Using GPAW, the work function and density of states near the Fermi level of 8 films that contain niobium were calculated with PW91. The results are tabulated below. The calculations were performed on structures relaxed in advance with PBE.

| crystal | crystal structure | film | work function (eV) | DOS within 0.2 eV of the Fermi level (states/eV per atom) |
|---|---|---|---|---|
| TaNb2C3(001) | I4/mmm | 20.2 Å | 3.752 | 0.33 |
| TaNbC2(11-20) | P-6m2 | 7.8 Å | 4.215 | 0.67 |
| HfTaNbC3(110) | I4mm | 9.1 Å | 3.518 | 0.24 |
| Ta2NbC3(110) | – | 10 Å, Nb at the surface | 3.903 | 0.36 |
| TaNbAsP(010) | Imm2 | 5.1 Å | 4.494 | 0.97 |
| NbN(11-20) | WC type | 4.4 Å | 3.857 | 0.91 |
| NbMoAs2(010) | P2_1/m | 6.9 Å | 4.330 | 0.67 |
| NbV(010) | Cmmm | 18.6 Å | 4.524 | 1.50 |

In general, the density of states near the Fermi level is higher where the work function is larger. One exception is given by TaNbC2(11-20) and NbN(11-20), with values of work function of 4.215 eV and 3.857 eV and values of density of states near the Fermi level of 0.67 states/eV per atom and 0.91 states/eV per atom. Here the crystal with the larger work function, TaNbC2(11-20), has the lower density of states near the Fermi level. The mean work function is 3.847 eV for the 4 crystals that contain carbon and 4.301 eV for all others. NbV(010) shows the largest work function of the table and HfTaNbC3(110) the smallest. Although the work function is almost equal for TaNbAsP(010) (4.494 eV) and NbV(010) (4.524 eV), the density of states near the Fermi level differs clearly, at 0.97 states/eV per atom against 1.50 states/eV per atom.